## Calculated ionisation energy, electron affinity and minimum direct gap of films that contain germanium

The table lists the ionisation energy, electron affinity and minimum direct gap of 17 films that contain germanium. All values were calculated with PBE0@PBE in GPAW. These calculations use structures that were relaxed with PBEsol.

```
crystal,crystal structure,film,ionisation energy (eV),electron affinity (eV),minimum direct gap (eV)
ZnGeP2(110),I-42d,5.8 Å,6.2,4.778,1.5
Ca4SiGe(101),P4/mmm,16.4 Å,3.4,1.675,1.8
MgGeSe3(11-20),R3c,13.2 Å,6.9,4.948,1.9
Si2Ge3Sn(100),I-4m2,"8.1 Å, H-capped",5.0,2.883,2.2
Si5Ge(010),Imm2,"11.6 Å, H-capped",5.2,3.059,2.2
Si3GeSn2(100),I-4m2,"6.2 Å, H-capped",5.3,2.961,2.3
Ge3TeSeS(11-20),P3m1,4.0 Å,5.6,3.314,2.4
Si3Ge(11-20),R3m,"7.8 Å, H-capped",5.4,2.900,2.5
Si2Ge(110),C2/m,"11.1 Å, H-capped",5.5,3.029,2.8
SiGe(110),zinc blende,"5.9 Å, H-capped",5.4,2.583,2.8
MgGeN2(100),Pna2_1,13.7 Å,6.1,2.723,3.5
Si3Ge2(001),C2/m,"5.3 Å, H-capped",6.0,2.400,3.6
In2Ge2O7(110),C2/m,10.5 Å,9.2,5.074,4.3
GeO2(001),P4_12_12,7.2 Å,9.9,5.047,4.8
MgGeO3(001),C2/c,10.2 Å,8.1,2.918,5.2
SiGeO4(001),P2_1,21.1 Å,9.9,4.301,5.6
Al2Ge2O7(001),C2/c,4.6 Å,8.4,2.514,5.9
```

Compare ZnGeP2(110) with MgGeN2(100). The ionisation energy is almost equal, 6.2 eV against 6.1 eV. The minimum direct gap, however, is 1.5 eV against 3.5 eV. A higher ionisation energy usually means a larger minimum direct gap in this table. The link is a tendency, not an exact one. Compare MgGeSe3(11-20) with SiGe(110). The ionisation energy of MgGeSe3(11-20) is higher, 6.9 eV against 5.4 eV. But the minimum direct gap of MgGeSe3(11-20) is smaller, 1.9 eV against 2.8 eV. Among the crystals that contain oxygen, 5 in all, the mean ionisation energy is 9.1 eV. Among the remaining ones it is 5.5 eV.